# Calculated density of states near the Fermi level and Fermi velocity for crystals of space group Cmmm that contain aluminium

8 crystals of space group Cmmm that contain aluminium were calculated with PBE in FLEUR MaX-R8.1. The table gives their density of states near the Fermi level and Fermi velocity. Before the calculations, each structure was relaxed using PBEsol. Mean atomic mass needs no calculation. The formula fixes it.

```
crystal  DOS within 0.2 eV of the Fermi level (states/eV per atom)  mean Fermi velocity (×10⁵ m/s)  mean atomic mass (u)
TiAl3                                                         0.54                           4.484                  32.2
Al3Ag                                                         0.35                          11.537                  47.2
TiNbAl2                                                       0.62                           4.277                  48.7
AlCo2Mo                                                       0.77                           2.812                  60.2
AlMo                                                          0.57                           6.615                  61.5
Al3Pt                                                         0.32                           7.648                  69.0
TiTaAl2                                                       0.61                           4.456                  70.7
TiAl2W                                                        0.54                           4.244                  71.4
```

Al3Ag has the highest Fermi velocity in the table, 11.537 ×10⁵ m/s, and AlCo2Mo the lowest, 2.812 ×10⁵ m/s. The density of states near the Fermi level and the Fermi velocity tend to move in opposite directions across the table. The trend breaks for TiTaAl2 and TiAl2W. Although the density of states near the Fermi level of TiTaAl2 is higher, at 0.61 states/eV per atom against 0.54 states/eV per atom, its Fermi velocity of 4.456 ×10⁵ m/s is higher than the 4.244 ×10⁵ m/s of TiAl2W. 4 entries contain titanium. Their Fermi velocity averages 4.365 ×10⁵ m/s, compared with 7.153 ×10⁵ m/s for the others.